## Table of distance to the site's neighbours, maximum gap near the Fermi level, maximum atomic spin moment and change in volume per atom for point defects in crystals that contain selenium

The table below lists the distance to the site's neighbours, maximum gap near the Fermi level, maximum atomic spin moment and change in volume per atom of 6 point defects in crystals that contain selenium, as calculated with PBEsol in the unnamed code.

<table>
<tr><th>crystal</th><th>crystal structure</th><th>defect</th><th>mean distance to neighbours (Å)</th><th>max. gap near the Fermi level (eV)</th><th>max. spin moment of an atom (μB)</th><th>change in volume (%)</th></tr>
<tr><td>MgSe</td><td>zinc blende</td><td>Bi-doped, cell of 54 atoms</td><td>2.8038</td><td>1.234</td><td>0.31</td><td>1.341</td></tr>
<tr><td>PbSe</td><td>rock salt</td><td>3.7% Hf</td><td>2.7115</td><td>0.446</td><td>0.00</td><td>-0.853</td></tr>
<tr><td>ZnSe</td><td>wurtzite</td><td>Mn-doped, cell of 36 atoms</td><td>2.4777</td><td>1.065</td><td>4.19</td><td>0.402</td></tr>
<tr><td>Cs2NbCuSe4</td><td>Fddd</td><td>16.7% Zn</td><td>2.4377</td><td>1.447</td><td>0.27</td><td>0.720</td></tr>
<tr><td>Gd2SeO2</td><td>P-3m1</td><td>25% F</td><td>2.3434</td><td>1.465</td><td>6.73</td><td>1.808</td></tr>
<tr><td>ZnSe2O5</td><td>Pbcn</td><td>N-doped, cell of 32 atoms</td><td>1.8237</td><td>2.652</td><td>0.33</td><td>0.157</td></tr>
</table>

A tendency can be seen in the table: a larger maximum gap near the Fermi level mostly comes with a smaller distance to the site's neighbours. Not every pair follows this pattern. For Bi-doped MgSe the maximum gap near the Fermi level is 1.234 eV and for PbSe with 3.7% Hf it is 0.446 eV, so Bi-doped MgSe has the larger maximum gap near the Fermi level, yet the distance to the site's neighbours of Bi-doped MgSe, 2.8038 Å, is larger than the 2.7115 Å of PbSe with 3.7% Hf.